# A table of electron affinity and ionisation energy for films with (100) faces

For 9 films with (100) faces we calculated the electron affinity and ionisation energy with LDA, using CP2K, and the results are collected in the table below. We took structures that had already been relaxed with PBEsol.

| crystal | crystal structure | film | electron affinity (eV) | ionisation energy (eV) |
|---|---|---|---|---|
| KLaTi2O6(100) | I-42m | 5.5 Å | 2.28 | 5.3 |
| LaCoSi(100) | P4/nmm | 4.0 Å | 3.21 | 3.2 |
| GaAlN2(100) | P-4m2 | 14.1 Å | 3.87 | 5.9 |
| Al4InAs2P3(100) | Imm2 | 4.0 Å | 3.91 | 5.7 |
| Al2Ga2P2NCl3(100) | – | 10 Å, N at the surface | 4.63 | 6.6 |
| MgGeO3(100) | C2/m | 21.3 Å | 4.80 | 6.7 |
| Al5As4P(100) | I-4 | 4.5 Å | 4.96 | 5.6 |
| TiO2(100) | P4_2/mnm | 9.2 Å | 5.65 | 8.0 |
| AlGaInN3(100) | C2/m | 7.5 Å | 6.60 | 6.7 |

AlGaInN3(100) stands out with the largest electron affinity, 6.60 eV, whereas the smallest value, 2.28 eV, is found for KLaTi2O6(100). As a rule, though not in every case, the crystals with a higher ionisation energy are also those with a larger electron affinity. A counterexample is GaAlN2(100), whose ionisation energy (5.9 eV) is higher than that of Al5As4P(100) (5.6 eV) but whose electron affinity (3.87 eV) is smaller than the value for Al5As4P(100) (4.96 eV). Al2Ga2P2NCl3(100) and AlGaInN3(100) differ little in ionisation energy, at 6.6 eV and 6.7 eV, but clearly in electron affinity, at 4.63 eV and 6.60 eV.